Formation energy, band gap, mean nearest-neighbour distance and effective hole mass of crystals of space group R-3m

For 7 crystals of space group R-3m, formation energy, band gap, mean nearest-neighbour distance and effective hole mass were calculated with PBE+D3(BJ), using CP2K. The results are collected below.

```
crystal   formation energy (eV/atom)  band gap (eV)  mean nearest-neighbour distance (Å)  hole mass (mₑ)
CsIF2                         -1.977            2.4                               2.3649            2.11
RbIF2                         -1.936            2.4                               2.3165            2.20
KIF2                          -1.916            2.4                               2.2652            2.32
RbKSn2O3                      -1.431            1.0                               2.3577            0.21
KBiO2                         -1.374            0.9                               2.5377            2.10
RbBiO2                        -1.320            0.7                               2.5773            1.81
LiSbO2                        -1.257            0.6                               2.3187            1.10
```

KIF2 has the largest effective hole mass in the table (2.32 mₑ), and RbKSn2O3 has the smallest effective hole mass (0.21 mₑ). Most crystals with a larger effective hole mass also have a larger band gap, with some exceptions. Compare RbBiO2 and RbKSn2O3. With 1.81 mₑ, the effective hole mass of RbBiO2 is larger than the 0.21 mₑ of RbKSn2O3, yet its band gap, 0.7 eV, is smaller than 1.0 eV. For CsIF2 the effective hole mass is 2.11 mₑ, for KBiO2 it is 2.10 mₑ, almost the same. The band gap, by contrast, is 2.4 eV for CsIF2 and 0.9 eV for KBiO2.